Calculations with MACE-MPA-0 in MACE yielded the maximum shift of a host atom and defect formation energy of 12 point defects in crystals that contain nitrogen, which are listed below.

| crystal | crystal structure | defect | max. shift of a host atom (Å) | defect formation energy (eV) |
|---|---|---|---|---|
| HfSi2Ge2SnN8 | P1 | Si vacancy (site 2 of 2), cell of 27 atoms | 0.600 | 7.889 |
| Al3Ga2InN6 | P3m1 | Al vacancy (site 3 of 3), cell of 35 atoms | 0.487 | 8.222 |
| Hf4C3N | Pm-3m | Hf interstitial, cell of 33 atoms | 0.486 | 10.908 |
| Sr2LiCoN2 | P4_2/mnm | Co vacancy, cell of 23 atoms | 0.211 | 1.350 |
| Sc3AlGa2N6 | Cm | Sc vacancy (site 1 of 3), cell of 35 atoms | 0.202 | 7.197 |
| CrWMo2N4 | P3m1 | Mo vacancy (site 2 of 2), cell of 31 atoms | 0.197 | 0.990 |
| MoSiN2 | P3m1 | Mo vacancy, cell of 35 atoms | 0.160 | 1.710 |
| TaNbN | P31m | N interstitial, cell of 28 atoms | 0.127 | -1.634 |
| YSc4N5 | I4/mmm | Y vacancy, cell of 49 atoms | 0.106 | 7.105 |
| NbN | I4_1md | Nb vacancy, cell of 35 atoms | 0.080 | 0.103 |
| Al4GaN5 | R3m | Al-on-Ga antisite, cell of 40 atoms | 0.057 | -1.869 |
| HfTi6N7 | C2/m | Hf-on-Ti antisite (site 2 of 3), cell of 28 atoms | 0.051 | 0.082 |

In general, a larger maximum shift of a host atom is accompanied by a higher defect formation energy. An exception is the Mo vacancy in CrWMo2N4: its maximum shift of a host atom (0.197 Å) is larger than that of the Y vacancy in YSc4N5 (0.106 Å), yet its defect formation energy (0.990 eV) is lower than that of the Y vacancy in YSc4N5 (7.105 eV). Of all entries, the Si vacancy in HfSi2Ge2SnN8 shows the largest maximum shift of a host atom, 0.600 Å, and the Hf-on-Ti antisite in HfTi6N7 the smallest, 0.051 Å. The 3 crystals that contain hafnium have a mean maximum shift of a host atom of 0.379 Å, compared with 0.181 Å for the remainder. Defect energies are reported for neutral defects, with the pure elements as the reservoirs for the exchanged atoms.